Below are calculated bulk modulus, mean nearest-neighbour distance, shear modulus and formation energy for 18 crystals of four elements. The values come from PET-OMAD-S calculations run in UPET 0.3.1.

```
crystal              bulk modulus (GPa)  mean nearest-neighbour distance (Å)  shear modulus (GPa)  formation energy (eV/atom)
Hf4Ta2CN5 (P-3m1)                 261.0                                 2.21               146.69                       -1.54
AlGaB2N4 (R3m)                    248.9                                 1.66               134.60                       -0.84
YNbBe2Ge2 (P-3m1)                 126.8                                 2.39               104.90                       -0.54
ZrTiV2Si4 (Pm)                    156.4                                 2.46                98.12                       -0.65
TiNbAl12W2 (Pmmm)                 127.5                                 2.67                82.72                       -0.28
LiCuB2C2 (Imm2)                   161.9                                 1.75                79.05                       -0.08
ZrSiGeC (P3m1)                     97.8                                 2.10                39.34                       -0.11
CuGePS (R3m)                       84.7                                 2.21                36.62                       -0.25
Si4Ge6SnPb (C222)                  62.6                                 2.46                28.84                        0.10
BaScGeH (P-6m2)                    46.5                                 2.51                28.29                       -0.59
TiW2SnS8 (C2/m)                    42.5                                 2.41                26.30                       -0.71
Al2In4Sb3As3 (Pmm2)                50.0                                 2.63                23.54                       -0.15
Y3Mg3Ag2Hg (Amm2)                  54.4                                 2.89                19.66                       -0.19
Zn4PC4N7 (P1)                      65.8                                 1.44                18.99                       -0.01
Cd2HgTe2Se (P3m1)                  43.3                                 2.73                13.91                       -0.33
Mg6Te3Se2S (Pm)                    40.6                                 2.59                13.14                       -1.03
NaAgHgTe2 (P-4m2)                  37.1                                 2.88                12.29                       -0.26
Cs2SnPbI6 (P4/m)                   16.4                                 3.26                 6.36                       -1.12
```

The mean nearest-neighbour distance ranges from 1.44 Å for Zn4PC4N7 to 3.26 Å for Cs2SnPbI6. Crystals with a higher bulk modulus tend to have a smaller mean nearest-neighbour distance. The trend does not hold for TiNbAl12W2 compared with TiW2SnS8. With a bulk modulus of 127.5 GPa against 42.5 GPa, TiNbAl12W2 still has the larger mean nearest-neighbour distance, 2.67 Å against 2.41 Å.